## Calculated density, formation energy and mean nearest-neighbour distance for crystals that contain selenium

For 16 crystals that contain selenium, the density, formation energy and mean nearest-neighbour distance were calculated with PET-OMAD-S using UPET 0.3.1, and the results are collected in the table below. Of the quantities tabulated, only the mean atomic mass is obtained from the formula rather than calculated.

```
crystal                     density (g/cm³)  mean atomic mass (u)  formation energy (eV/atom)  mean nearest-neighbour distance (Å)
PdPtSe4 (Pca2_1)                      8.847                 102.9                       −0.27                                2.527
Pb2TeSe (C2/m)                        8.345                 155.2                       −0.44                                3.076
HfSe2 (P4_2/nmc)                      8.064                 112.1                       −1.01                                2.633
Pb5SeS4 (Immm)                        7.859                 124.3                       −0.54                                2.948
Hg8SeS7 (P3m1)                        7.694                 119.3                       −0.19                                2.548
CdHg3Te2Se2 (Pm)                      7.417                 140.9                       −0.23                                2.692
BiSbSe3 (R3m)                         7.367                 113.5                        0.01                                2.850
Cd5Te4Se (I4/mmm)                     7.318                 115.1                       −0.29                                2.900
MgPb2SeS2 (P3m1)                      6.758                  97.0                       −0.79                                2.804
MgPbSe2 (R-3m)                        6.661                  97.4                       −0.87                                2.834
In5AuSe8 (F-43m)                      6.416                 100.2                       −0.43                                2.629
LaGaSe3 (cubic perovskite)            6.064                  89.1                       −0.81                                2.685
KCu4Se3 (P4/mmm)                      5.844                  66.3                       −0.35                                2.535
SnSe (zinc blende)                    4.478                  98.8                       −0.13                                2.877
K4TiSe4 (P-43m)                       3.008                  57.8                       −1.17                                2.779
KLiSe (P4/nmm)                        2.911                  41.7                       −1.22                                2.849
```

Of the crystals listed, PdPtSe4 has the highest density, at 8.847 g/cm³, and KLiSe the lowest density, at 2.911 g/cm³. Taken as a whole, the table suggests that a higher mean atomic mass usually accompanies a higher density. An exception is PdPtSe4 compared with CdHg3Te2Se2: although the density of PdPtSe4 is higher (8.847 g/cm³ against 7.417 g/cm³), its mean atomic mass is lower (102.9 u against 140.9 u). CdHg3Te2Se2 has heavier atoms than PdPtSe4, yet each occupies 31.548 Å³ on average against 19.313 Å³. This larger volume per atom accounts for its lower density.